Calculated Poisson's ratio and bulk modulus of crystals of space group Immm

Here you find 13 crystals of space group Immm with their Poisson's ratio and bulk modulus, each calculated with PBEsol in the unnamed code.

<table>
<tr><th>crystal</th><th>Poisson's ratio</th><th>bulk modulus (GPa)</th></tr>
<tr><td>Sn3Se2S</td><td>0.27</td><td>57.13</td></tr>
<tr><td>Sn3PbSeS3</td><td>0.27</td><td>59.60</td></tr>
<tr><td>Sc3In2N5</td><td>0.24</td><td>199.26</td></tr>
<tr><td>Al2InFe3Co6</td><td>0.30</td><td>201.50</td></tr>
<tr><td>HfVSn2O8</td><td>0.31</td><td>208.47</td></tr>
<tr><td>MnFeNi5Pd</td><td>0.29</td><td>210.82</td></tr>
<tr><td>Sc2GaN3</td><td>0.25</td><td>212.81</td></tr>
<tr><td>VPd2</td><td>0.32</td><td>223.19</td></tr>
<tr><td>W3SnO8</td><td>0.33</td><td>236.53</td></tr>
<tr><td>VNi2</td><td>0.32</td><td>237.57</td></tr>
<tr><td>TiIr2WO8</td><td>0.37</td><td>274.66</td></tr>
<tr><td>VPt2</td><td>0.29</td><td>278.64</td></tr>
<tr><td>IrRu3O8</td><td>0.34</td><td>289.71</td></tr>
</table>

In general, a higher bulk modulus goes with a higher Poisson's ratio in this table. Compare VPt2 and VPd2: the bulk modulus is 278.64 GPa for VPt2 and 223.19 GPa for VPd2, while the Poisson's ratio is 0.29 and 0.32. So VPt2 has the higher bulk modulus but a lower Poisson's ratio. The Poisson's ratio is highest for TiIr2WO8, at 0.37, and lowest for Sc3In2N5, at 0.24.